Films with (010) faces and their mean nearest-neighbour distance and surface energy

Below you'll find 18 films with (010) faces with their mean nearest-neighbour distance and surface energy. These are calculated values. The method was MEAM, run in LAMMPS.

| crystal | crystal structure | film | mean nearest-neighbour distance (Å) | surface energy (J/m²) |
|---|---|---|---|---|
| MgAl5(010) | C2/m | 4.4 Å | 2.7567 | 0.754 |
| Cu5Pt(010) | Cmmm | 5.4 Å | 2.5595 | 1.276 |
| NiCu5(010) | C2/m | 7.5 Å | 2.4707 | 1.444 |
| Cu4Pd(010) | I4/m | 7.3 Å | 2.5166 | 1.495 |
| NiCu2(010) | Immm | 5.4 Å | 2.4977 | 1.511 |
| Cu2Pt(010) | P2_1/m | 4.0 Å | 2.4743 | 1.710 |
| Fe3Pd(010) | Cmmm | 4.2 Å | 2.4942 | 1.739 |
| Ni3Pd(010) | P2_1/m | 3.6 Å | 2.4706 | 1.846 |
| TiAl2(010) | Cmmm | 6.1 Å | 2.8487 | 1.934 |
| MnFe2Co(010) | Imm2 | 4.0 Å | 2.4558 | 2.047 |
| FeNi(010) | P4/mmm | 7.2 Å | 2.4650 | 2.133 |
| Fe3CoNi2(010) | C2/m | 5.4 Å | 2.4505 | 2.134 |
| MnFe3(010) | Cmmm | 6.0 Å | 2.4699 | 2.144 |
| FeCo(010) | P2_1/m | 6.0 Å | 2.3657 | 2.282 |
| Fe2Co(010) | Fmmm | 6.0 Å | 2.4228 | 2.284 |
| Fe3Co(010) | Cmmm | 5.9 Å | 2.4307 | 2.298 |
| Fe5Co(010) | Cmmm | 6.0 Å | 2.4394 | 2.314 |
| Fe5Ni(010) | Cmmm | 18.1 Å | 2.4592 | 2.323 |

Crystals with a larger mean nearest-neighbour distance mostly have a lower surface energy. It is a tendency, not a strict rule. TiAl2(010) is one case that doesn't fit. Its mean nearest-neighbour distance of 2.8487 Å is larger than the 2.4707 Å of NiCu5(010). Its surface energy of 1.934 J/m² is higher than the 1.444 J/m² of NiCu5(010). Another exception is Fe5Ni(010) compared with FeCo(010). Fe5Ni(010) has the larger mean nearest-neighbour distance, at 2.4592 Å against 2.3657 Å. Its surface energy is nonetheless higher, at 2.323 J/m² against 2.282 J/m² for FeCo(010). 10 crystals in the table contain iron. Their mean surface energy is 2.170 J/m², against 1.496 J/m² for the others. The surface energy of Fe5Ni(010) is the highest here, 2.323 J/m². The surface energy of MgAl5(010) is the lowest, 0.754 J/m². With 2.4707 Å and 2.4699 Å, NiCu5(010) and MnFe3(010) are close in mean nearest-neighbour distance. In surface energy they are not, at 1.444 J/m² against 2.144 J/m².